### Ionisation energy and minimum direct gap of films that contain zinc

For this part of the report, 9 films that contain zinc were calculated with HSE06@PBE in GPAW 26.7.0, and their ionisation energy and minimum direct gap are given in the table. Before these calculations, all structures had been relaxed with PBE.

```
crystal	crystal structure	film	ionisation energy (eV)	minimum direct gap (eV)
Mg3Zn2O5(010)	Immm	8.6 Å	6.6	4.0
Zn3Be3Se2S4(010)	Cm	11.2 Å	6.8	4.0
CdZnS2(11-20)	P3m1	4.0 Å	7.1	3.7
ZnSe(10-10)	wurtzite	3.5 Å	6.5	3.2
Zn3HgS4(010)	Cm	5.9 Å	6.8	3.1
Mg2ZnCdO4(110)	P4mm	11.1 Å	5.9	3.1
MgZnSe2(10-10)	P6_3mc	7.2 Å	6.6	2.8
ZnTe(110)	zinc blende	8.7 Å	5.7	2.5
Zn2Cd2Hg2Te3Se3(010)	–	9 Å, Se at the surface	5.8	1.4
```

When the crystals were compared, those with a larger minimum direct gap mostly also had a higher ionisation energy. The trend was broken by Mg3Zn2O5(010) and Zn3HgS4(010): although the minimum direct gap of Mg3Zn2O5(010) (4.0 eV) was larger than that of Zn3HgS4(010) (3.1 eV), its ionisation energy (6.6 eV) was lower than that of Zn3HgS4(010) (6.8 eV). For the 3 crystals that contain sulfur, the mean minimum direct gap came to 3.6 eV, compared with 2.8 eV for all the others.